The electronic permittivity and maximum zone-centre phonon frequency without LO shift of 10 crystals of space group C2/m were calculated with PBEsol in the unnamed plane-wave code, and the results are collected in the following table.

```
crystal     electronic relative permittivity  max. phonon at Γ, no LO shift (cm⁻¹)
HfGeO4                                 3.996                                 909.3
Sr4GeSnO8                              4.055                                 770.1
Ca2LaTaO6                              4.510                                 762.4
Al2Ga2SiO8                             3.421                                 899.8
BaC2                                   3.739                                1858.0
Sc2Ge2O7                               3.888                                 993.1
Y2Si2S7                                6.360                                 526.8
YSc2In2N5                              9.251                                 575.7
CaV2O6                                 3.871                                 993.3
Y2Si2O7                                3.284                                1057.0
```

A higher electronic permittivity is, for most entries, accompanied by a lower maximum zone-centre phonon frequency without LO shift. One exception concerns Sc2Ge2O7 and Al2Ga2SiO8. The electronic permittivity is higher for Sc2Ge2O7 (3.888) than for Al2Ga2SiO8 (3.421), whereas the maximum zone-centre phonon frequency without LO shift is higher for Sc2Ge2O7 (993.1 cm⁻¹) than for Al2Ga2SiO8 (899.8 cm⁻¹). No crystal in the table exceeds the maximum zone-centre phonon frequency without LO shift of BaC2 (1858.0 cm⁻¹), and none falls below that of Y2Si2S7 (526.8 cm⁻¹).